**Table of work function and density of states near the Fermi level for films with (100) faces that contain phosphorus**

Below are the work function and density of states near the Fermi level of 6 films with (100) faces that contain phosphorus. They were calculated, not measured. The method was PBE, and the program was GPAW 26.7.0. Each crystal structure was first relaxed with PBEsol. The present values were calculated afterwards.

\begin{tabular}{lrrrr}
\hline
crystal & crystal structure & film & work function (eV) & DOS within 0.2 eV of the Fermi level (states/eV per atom) \\
\hline
SrSnP(100) & – & 9 Å, Sn at the surface & 3.324 & 0.35 \\
MoP2(100) & Cmc2\_1 & 9.4 Å & 4.384 & 0.58 \\
Nb2AsP(100) & Imm2 & 5.0 Å & 4.542 & 0.80 \\
ZrVP(100) & Pnma & 9.8 Å & 4.559 & 0.68 \\
TaVP2(100) & Imm2 & 8.0 Å & 4.701 & 0.83 \\
Ru2AsP(100) & Pmn2\_1 & 9.6 Å & 4.897 & 0.68 \\
\hline
\end{tabular}

The work function and the density of states near the Fermi level tend to rise together. This holds for most, though not necessarily all, entries. Ru2AsP(100) and Nb2AsP(100) go against this tendency. Ru2AsP(100) has the larger work function, 4.897 eV against 4.542 eV. Yet its density of states near the Fermi level is lower, 0.68 states/eV per atom against 0.80 states/eV per atom.